## Band gap and mean nearest-neighbour distance in a set of crystals that contain oxygen

Using VASP 6.6.1 with LAK, we calculated the band gap and mean nearest-neighbour distance for 19 crystals that contain oxygen. The table shows what came out. We list the mean atomic mass for reference. It is worked out from the formula, not from the calculations.

| crystal | band gap (eV) | mean atomic mass (u) | mean nearest-neighbour distance (Å) |
|---|---|---|---|
| Na2TaNbO6 (Pmm2) | 2.57 | 41.58 | 2.03 |
| CuO (P4_2/mmc) | 0.00 | 39.77 | 1.96 |
| TeO2 (P4_12_12) | 3.55 | 53.20 | 1.89 |
| Y2SeO2 (P-3m1) | 2.80 | 57.76 | 2.44 |
| HfO2 (P4_2/nmc) | 5.47 | 70.16 | 2.05 |
| MoO2 (rutile) | 0.00 | 42.65 | 2.02 |
| HfSnO4 (Pnc2) | 3.90 | 60.20 | 2.03 |
| SbO2 (rutile) | 0.00 | 51.25 | 2.14 |
| KO (P-62m) | 2.62 | 27.55 | 2.10 |
| Na2O (antifluorite) | 2.72 | 20.66 | 2.38 |
| Sr2GaBiO6 (Fm-3m) | 0.00 | 54.99 | 2.17 |
| Ag3SbO4 (P-43n) | 0.00 | 63.67 | 2.10 |
| LiV4BiO12 (P-1) | 1.97 | 33.98 | 1.79 |
| Sc3GaO (Pm-3m) | 0.00 | 44.12 | 2.38 |
| LiInO2 (R-3m) | 3.14 | 38.44 | 2.22 |
| La2ScTiO6 (Fm-3m) | 0.00 | 46.66 | 2.16 |
| HfGeO3 (cubic perovskite) | 1.82 | 59.82 | 2.22 |
| Ta2O5 (C2/c) | 3.79 | 63.13 | 1.89 |
| WO2 (rutile) | 0.00 | 71.95 | 1.98 |

For these crystals, the mean nearest-neighbour distance and the band gap seem to vary independently of each other.